### The band gap, formation energy, density and volume per atom of crystals of space group R-3

Using the unnamed code with PBEsol, the band gap, formation energy, density and volume per atom were computed for 14 crystals of space group R-3. The table below summarises the results.

```
crystal	band gap (eV)	formation energy (eV/atom)	density (g/cm³)	volume per atom (Å³)
MgHfF6	7.6	-3.71	4.162	15.80
MgZrF6	6.9	-3.69	2.992	15.92
MgTiF6	4.7	-3.50	2.709	14.26
La2InFeO6	0.4	-2.45	6.982	12.95
TiNiO3	0.8	-2.13	5.243	9.79
TiAlBi2O6	0.0	-2.11	8.553	11.43
ZrV6N7	0.0	-1.24	6.501	9.03
Y3Pt4	0.0	-1.17	12.469	19.92
TaNb6N7	0.0	-1.16	9.433	10.52
AgBiO3	0.0	-0.60	8.398	14.43
AlGa8Ni6	0.0	-0.48	7.694	13.48
Y3Ag4	0.0	-0.32	7.448	22.24
Al6Cu	0.0	-0.02	3.477	15.38
CuAg5Sn6	0.0	-0.01	8.345	21.81
```

The band gap and the formation energy generally moved in opposite directions: a larger band gap mostly went with a lower formation energy. This tendency did not hold for TiNiO3 and La2InFeO6. Although TiNiO3 had the larger band gap (0.8 eV against 0.4 eV), its formation energy of −2.13 eV/atom was higher than the −2.45 eV/atom of La2InFeO6. For the 3 crystals in the table that contain magnesium, the formation energy averaged −3.63 eV/atom. The remaining crystals averaged −1.06 eV/atom. No crystal in the table exceeded CuAg5Sn6 in formation energy (−0.01 eV/atom), and none fell below MgHfF6 (−3.71 eV/atom). The formation energy decreased steadily along the series MgTiF6 −3.50 eV/atom, MgZrF6 −3.69 eV/atom, MgHfF6 −3.71 eV/atom, in which a single element was replaced by the one below it in the same group.